The table below lists the Young's modulus, mean nearest-neighbour distance and bulk modulus of 7 crystals of space group Pmmm, calculated with PBEsol in the unnamed plane-wave code.

<table>
<tr><th>crystal</th><th>Young's modulus (GPa)</th><th>mean nearest-neighbour distance (Å)</th><th>bulk modulus (GPa)</th></tr>
<tr><td>Pb4Se3S</td><td>77.75</td><td>3.01</td><td>55.1</td></tr>
<tr><td>Sn4Se3S</td><td>80.48</td><td>2.93</td><td>56.6</td></tr>
<tr><td>BaSrZrTiO6</td><td>242.09</td><td>2.16</td><td>172.2</td></tr>
<tr><td>TiPtSi2</td><td>120.00</td><td>2.58</td><td>176.9</td></tr>
<tr><td>AlCuPd2</td><td>175.74</td><td>2.55</td><td>177.6</td></tr>
<tr><td>MnGaNiRh</td><td>204.82</td><td>2.54</td><td>191.6</td></tr>
<tr><td>Sc3InN4</td><td>336.22</td><td>2.23</td><td>204.0</td></tr>
</table>

Of the crystals in the table, Sc3InN4 has the highest Young's modulus (336.22 GPa) and Pb4Se3S the lowest Young's modulus (77.75 GPa). There is a general tendency for the mean nearest-neighbour distance to fall as the Young's modulus rises: a higher Young's modulus mostly goes with a smaller mean nearest-neighbour distance. The trend does not hold everywhere. Compare Sc3InN4 and BaSrZrTiO6, with a Young's modulus of 336.22 GPa and 242.09 GPa respectively. Although Sc3InN4 has the higher Young's modulus, its mean nearest-neighbour distance of 2.23 Å is larger than the 2.16 Å found for BaSrZrTiO6.